Data brief: layer spacing and mean nearest-neighbour distance of sheets that contain antimony

Calculated values of layer spacing and mean nearest-neighbour distance are given for 13 sheets that contain antimony. The calculations used MACE-MPA-0+D3(BJ) in MACE.

| crystal | form | layer spacing (Å) | mean nearest-neighbour distance (Å) |
|---|---|---|---|
| BiSbTe3 | turned 180°, Te over Te | 11.2772 | 3.05 |
| BiSb3Te6 | 3 layers | 10.0624 | 3.03 |
| Sb4Te5Se | 2 layers | 9.8854 | 3.00 |
| BiSbTe2Se | turned 180°, Te over Te | 10.0765 | 2.98 |
| Sb2Te2Se | 2 layers | 9.7485 | 2.94 |
| Bi2Sb2Te3Se3 | 2 layers | 9.7873 | 2.92 |
| InSbTe2Se | turned 180°, Te over In | 9.6410 | 2.92 |
| BiSbSe3 | 2 layers | 9.4418 | 2.86 |
| Bi2Sb2Te3S3 | 2 layers | 9.8529 | 2.83 |
| Bi2Sb2TeSe3S2 | 2 layers | 9.6077 | 2.81 |
| ScSbTeSe2 | 3 layers | 9.5294 | 2.80 |
| Sb2S3 | 3 layers | 8.9668 | 2.71 |
| BiSbS3 | 2 layers | 9.0042 | 2.57 |

The largest layer spacing belongs to BiSbTe3 and the smallest layer spacing to Sb2S3. Where the mean nearest-neighbour distance is larger, the layer spacing is mostly larger too. For InSbTe2Se and Bi2Sb2Te3S3 the order is different: InSbTe2Se has the larger mean nearest-neighbour distance (2.92 Å versus 2.83 Å), while its layer spacing (9.6410 Å) is smaller than that of Bi2Sb2Te3S3 (9.8529 Å).